### Change in volume per atom and maximum gap near the Fermi level across vanadium-doped crystals

Below are the change in volume per atom and maximum gap near the Fermi level of 8 vanadium-doped crystals, each calculated with PBE+D3(BJ) using VASP.

```
crystal   crystal structure                                                               defect  change in volume (%)  max. gap near the Fermi level (eV)
WMo2S6                   Cm                                            V-doped, cell of 27 atoms                -1.532                                0.73
HfS3                 P2_1/m   V-doped, +1.5% biaxial strain in the (001) plane, cell of 32 atoms                -0.548                                0.69
WMoSe4                P-6m2  V-doped, +2.4% biaxial strain in the (0001) plane, cell of 24 atoms                -1.050                                0.66
WSeS                  P-6m2                                            V-doped, cell of 24 atoms                -0.991                                0.65
W2Se3S                 P3m1                                            V-doped, cell of 24 atoms                -0.818                                0.63
WMoS4                 P-3m1                                            V-doped, cell of 48 atoms                -0.617                                0.56
WS2                P6_3/mmc  V-doped, +2.4% biaxial strain in the (0001) plane, cell of 24 atoms                -1.115                                0.50
Mo2TeSe3               P3m1                                            V-doped, cell of 24 atoms                -0.643                                0.38
```

V-doped WMo2S6 has the largest maximum gap near the Fermi level here (0.73 eV), while V-doped Mo2TeSe3 has the smallest (0.38 eV). Across this table, knowing the change in volume per atom says little about the maximum gap near the Fermi level.